The table lists the substitution energy and distance to the site's neighbours of 18 palladium-doped crystals, calculated with r2SCAN in VASP 6.6.1.

| crystal | crystal structure | defect | substitution energy (eV) | mean distance to neighbours (Å) |
|---|---|---|---|---|
| Ni3Pt | Cu3Au type | Pd-doped, cell of 32 atoms | 0.28 | 2.6190 |
| PbTe | rock salt | Pd-doped, cell of 32 atoms | 1.94 | 2.9510 |
| NbCuWMo | F-43m | Pd-doped, cell of 32 atoms | -0.42 | 2.7504 |
| HfTiO4 | Pmma | Pd-doped, cell of 24 atoms | 9.56 | 2.0079 |
| Li2AgSn | F-43m | Pd-doped, cell of 32 atoms | -0.78 | 2.7733 |
| HgS | zinc blende | Pd-doped, cell of 32 atoms | 1.03 | 2.3887 |
| NbN | WC type | Pd-doped, cell of 36 atoms | 4.21 | 2.3887 |
| TaNbRu6 | P4/mmm | Pd-doped, cell of 32 atoms | -0.39 | 2.7628 |
| SrTiO3 | cubic perovskite | Pd-doped, cell of 40 atoms | 9.15 | 1.9775 |
| TiO2 | Pbcn | Pd-doped, cell of 24 atoms | 8.93 | 1.9966 |
| NiCu | P4/mmm | Pd-doped, cell of 32 atoms | -0.18 | 2.5532 |
| Pt | fcc | Pd-doped, cell of 27 atoms | -0.12 | 2.7815 |
| NiAs2 | Pnnm | Pd-doped, cell of 24 atoms | -0.04 | 2.4824 |
| InP | zinc blende | Pd-doped, cell of 32 atoms | 1.99 | 2.3711 |
| Al2Cu | CdI2 type | Pd-doped, cell of 27 atoms | -1.44 | 2.7176 |
| LaAl3Au | I4mm | Pd-doped, cell of 25 atoms | -0.14 | 2.4854 |
| ZnO | zinc blende | Pd-doped, cell of 32 atoms | 4.48 | 2.1539 |
| Zr3Au | Pm-3n | Pd-doped, cell of 32 atoms | 0.35 | 3.0646 |

Of all crystals listed, Pd-doped Zr3Au has the largest distance to the site's neighbours (3.0646 Å), while Pd-doped SrTiO3 has the smallest distance to the site's neighbours (1.9775 Å). Crystals with a larger distance to the site's neighbours tend to have a lower substitution energy. A departure from this pattern appears for Pd-doped PbTe and Pd-doped NiCu. The distance to the site's neighbours is larger for Pd-doped PbTe (2.9510 Å) than for Pd-doped NiCu (2.5532 Å), yet the substitution energy is higher for Pd-doped PbTe (1.94 eV) than for Pd-doped NiCu (-0.18 eV). The same kind of deviation occurs for Pd-doped Zr3Au and Pd-doped Al2Cu. Pd-doped Zr3Au shows the larger distance to the site's neighbours of the two, 3.0646 Å compared with 2.7176 Å. Its substitution energy is still higher than that of Pd-doped Al2Cu, 0.35 eV compared with -1.44 eV.

The defects considered are neutral. Defect energies are given for atoms exchanged with the pure elements.